# Comparing band gap, ionisation energy and electron affinity in films that contain oxygen

Each row is one of 10 films that contain oxygen, with its band gap, ionisation energy and electron affinity as calculated with LDA in Quantum ESPRESSO 7.5. Just so it's clear where the structures come from, they had been relaxed with PBEsol beforehand, not with the method used for these values.

\begin{tabular}{lrrrrr}
\hline
crystal & crystal structure & film & band gap (eV) & ionisation energy (eV) & electron affinity (eV) \\
\hline
MgTi2SnO6(0001) & – & 9 Å, Sn at the surface & 2.8 & 6.06 & 3.23 \\
BaZnO2(10-10) & P3\_121 & 17.0 Å & 2.0 & 4.54 & 2.57 \\
ZrTiO4(010) & P2\_1/m & 7.2 Å & 3.2 & 7.37 & 4.18 \\
MgSiO3(001) & C2/c & 7.4 Å & 3.0 & 6.24 & 3.20 \\
RuPbO4(100) & P-42\_1m & 4.7 Å & 0.2 & 5.71 & 5.47 \\
YTaO4(100) & P2\_1 & 15.3 Å & 2.8 & 7.12 & 4.30 \\
Na2O(111) & antifluorite & 12.8 Å & 1.7 & 3.40 & 1.72 \\
LaY2ScO6(010) & – & 8 Å, Sc at the surface & 2.8 & 5.22 & 2.43 \\
NaHO(110) & P2\_1/m & 9.4 Å & 2.8 & 4.53 & 1.70 \\
CsSbO2(001) & C2/c & 9.4 Å & 2.3 & 4.64 & 2.30 \\
\hline
\end{tabular}

Broadly, crystals with a higher ionisation energy also have a larger electron affinity, though not every pair follows this. Take ZrTiO4(010) and RuPbO4(100), though. The ionisation energy of ZrTiO4(010) is higher, 7.37 eV to 5.71 eV, but its electron affinity, at 4.18 eV, is smaller than the 5.47 eV of RuPbO4(100). Nothing in the table has an electron affinity above that of RuPbO4(100), 5.47 eV, or below that of NaHO(110), 1.70 eV.